Table of minimum direct gap, elastic constant C44 and elastic constant C33: crystals of space group P-3m1 that contain iodine

For 8 crystals of space group P-3m1 that contain iodine, minimum direct gap, elastic constant C44 and elastic constant C33 were calculated with PBEsol in VASP, and the table gives the results.

| crystal | minimum direct gap (eV) | C44 (GPa) | C33 (GPa) |
|---|---|---|---|
| Cs2NaI3 | 3.6 | 9.25 | 20 |
| K2AgI3 | 2.4 | 10.91 | 29 |
| Li2CuI3 | 1.8 | 14.86 | 51 |
| CsRbI2 | 3.8 | 7.64 | 19 |
| KTlI2 | 2.8 | 10.97 | 23 |
| Rb2AgI3 | 2.3 | 10.62 | 29 |
| Na2AgI3 | 2.4 | 12.31 | 33 |
| Li6I3N | 2.2 | 20.25 | 55 |

The minimum direct gap is largest for CsRbI2 and smallest for Li2CuI3. As a rule, though not in every case, the crystals with a larger minimum direct gap have a lower elastic constant C33. The tendency fails for Na2AgI3 and Rb2AgI3: minimum direct gap 2.4 eV against 2.3 eV, elastic constant C33 33 GPa against 29 GPa. The crystal with the larger minimum direct gap, Na2AgI3, has the higher elastic constant C33.